Calculated work function and density of states near the Fermi level of films with (001) faces

Listed below are the work function and density of states near the Fermi level of 15 films with (001) faces, as calculated using WC and the GPAW code. Prior to these calculations, the geometries were relaxed with PBEsol.

| crystal | crystal structure | film | work function (eV) | DOS within 0.2 eV of the Fermi level (states/eV per atom) |
|---|---|---|---|---|
| ScN(001) | – | 11 Å, Sc at the surface | 3.562 | 0.0 |
| Li2TiInO4(001) | – | 8 Å, In at the surface | 3.494 | 0.2 |
| LiTiO2(001) | – | 8 Å, Ti at the surface | 2.505 | 0.2 |
| TaB(001) | Cmcm | 9.4 Å | 3.669 | 0.3 |
| FeB(001) | Pnma | 4.0 Å | 4.875 | 0.4 |
| TaNbWSi6(001) | – | 13 Å, W at the surface | 4.568 | 0.5 |
| Sn(001) | – | 9 Å, Sn at the surface | 4.038 | 0.5 |
| MnSi(001) | P2_13 | 6.7 Å | 4.374 | 0.6 |
| V4GaS8(001) | F-43m | 14.3 Å | 5.182 | 0.6 |
| Li2AgSn2(001) | I4_1/amd | 5.0 Å | 3.317 | 0.6 |
| Fe2Si(001) | I4/mmm | 17.6 Å | 4.638 | 0.9 |
| Al4Co3(001) | C2/m | 13.5 Å | 4.210 | 1.0 |
| TiAu2(001) | – | 13 Å, Au at the surface | 5.252 | 1.1 |
| IrO2(001) | rutile | 4.7 Å | 4.844 | 1.1 |
| Pt(001) | fcc | 15.7 Å | 5.753 | 1.8 |

The data suggest that the density of states near the Fermi level is generally higher in crystals whose work function is larger. An exception is FeB(001): its work function (4.875 eV) is larger than that of Al4Co3(001) (4.210 eV), yet its density of states near the Fermi level (0.4 states/eV per atom) is lower than that of Al4Co3(001) (1.0 states/eV per atom). Another departure concerns TaB(001), whose work function of 3.669 eV exceeds the 3.317 eV of Li2AgSn2(001), while its density of states near the Fermi level of 0.3 states/eV per atom is lower than the 0.6 states/eV per atom obtained for Li2AgSn2(001). The work function is largest for Pt(001) (5.753 eV) and smallest for LiTiO2(001) (2.505 eV). For the 3 crystals that contain lithium, the mean work function amounts to 3.105 eV. The remaining crystals average 4.580 eV.